Gap between filled and empty levels and maximum shift of a host atom for a set of point defects in crystals that contain tellurium

For this exercise I calculated the gap between filled and empty levels and maximum shift of a host atom of 7 point defects in crystals that contain tellurium with PBE, running VASP, and collected the results in the table below.

```
crystal,crystal structure,defect,gap between filled and empty levels (eV),max. shift of a host atom (Å)
Bi3SbTe6,–,"Sb-on-Bi antisite (site 3 of 3), sheet, cell of 20 atoms",0.747,0.08
GeSb4Te4,P-3m1,"Sb-on-Ge antisite, cell of 36 atoms",0.000,0.10
ScCuTeO,Pmm2,"Cu-on-Sc antisite, cell of 32 atoms",0.000,0.12
ZnCdHgTe3,Imm2,"Zn-on-Cd antisite, cell of 30 atoms",0.108,0.16
ZnTe,I-4m2,"Te-on-Zn antisite, −1% biaxial strain in the (001) plane, cell of 32 atoms",0.789,0.43
Sb4Te3Se3,Pm,"O interstitial, cell of 31 atoms",0.393,0.64
Mg2TeS,P-4m2,"Mg interstitial, cell of 33 atoms",0.358,0.86
```

Of all entries, the Mg interstitial in Mg2TeS has the largest maximum shift of a host atom, at 0.86 Å, and the Sb-on-Bi antisite in Bi3SbTe6 the smallest, at 0.08 Å. Among these crystals, knowing the gap between filled and empty levels tells me little about the maximum shift of a host atom.